Crystals that contain chromium: net spin moments per atom

We calculated the net spin moments per atom of 17 crystals that contain chromium with PBE, using CP2K. The values are collected below. The geometries used here were relaxed with PBEsol in a separate step. Unlike the other columns, the mean atomic mass needs no calculation and follows from the formula.

| crystal | structure | net moment per atom (μB) | mean atomic mass (u) |
|---|---|---|---|
| TaCrO4 | I4_1md | 0.50 | 49.5 |
| CrGaO3 | R32 | 0.00 | 33.9 |
| CrBiO3 | R32 | 0.60 | 61.8 |
| Cr6Sb5P | R32 | 1.28 | 79.3 |
| CrWN2 | P-62m | 0.40 | 66.0 |
| TaCrN2 | P-6 | 0.30 | 65.2 |
| LaCrO3 | R-3c | 0.00 | 47.8 |
| TiMnCr2O6 | R3 | 0.10 | 30.3 |
| Ta3Nb2CrN6 | P3 | 0.11 | 72.1 |
| HfCrN2 | P3m1 | 0.58 | 64.6 |
| ZrNb4CrN6 | P3m1 | 0.18 | 49.9 |
| CrWMo2O8 | Cmm2 | 0.00 | 46.3 |
| CrFe4SiB2 | I4/mcm | 0.88 | 40.6 |
| ZnCrF6 | R-3 | 0.25 | 28.9 |
| NbCr2AlSe6 | R3 | 0.41 | 69.8 |
| ZnCrTe2 | Pmmm | 0.00 | 93.1 |
| HfNbCrN3 | P3m1 | 0.00 | 60.9 |

No clear trend connects the net spin moment per atom with the mean atomic mass here.